**Computed distance to the site's neighbours and change in volume per atom for point defects in crystals that contain iridium**

This table covers 10 point defects in crystals that contain iridium. It shows the distance to the site's neighbours and change in volume per atom of each. The values were computed with PET-OMat-S, using UPET 0.3.1.

| crystal | crystal structure | defect | mean distance to neighbours (Å) | change in volume (%) |
|---|---|---|---|---|
| PaIr3 | P4/mmm | Ag-doped, +2.4% biaxial strain in the (001) plane, cell of 32 atoms | 2.925 | 0.1 |
| Al2CuIr | Cmme | Pb-doped, cell of 32 atoms | 2.826 | 2.9 |
| NbIr3 | Cu3Au type | 4.17% Co | 2.747 | -0.7 |
| Zr2AuIrSn2 | R3m | Ru-doped, cell of 24 atoms | 2.726 | 0.1 |
| IrRu3 | P-3m1 | 25% Fe | 2.656 | -1.3 |
| Co2Ir | P-3m1 | 12.5% Ni, −0.8% biaxial strain in the (0001) plane | 2.624 | -0.5 |
| Ti3IrSi4 | Pm | Al-doped, cell of 32 atoms | 2.610 | 0.6 |
| Co5Ir3 | Fmm2 | 16.7% Au, −3.6% biaxial strain in the (100) plane | 2.603 | 2.6 |
| Ni3IrSi4 | Pm | 6.25% Al | 2.524 | 0.4 |
| Ba2IrO4 | I4/mmm | Fe-doped, cell of 35 atoms | 2.066 | 0.0 |

The largest distance to the site's neighbours belongs to Ag-doped PaIr3, with 2.925 Å. The smallest belongs to Fe-doped Ba2IrO4, with 2.066 Å. The change in volume per atom does not follow the distance to the site's neighbours in any clear way here. Compare Al-doped Ti3IrSi4 with Co5Ir3 with 16.7% Au. Their distances to the site's neighbours are close, 2.610 Å and 2.603 Å. Their changes in volume per atom are not, 0.6 % and 2.6 %.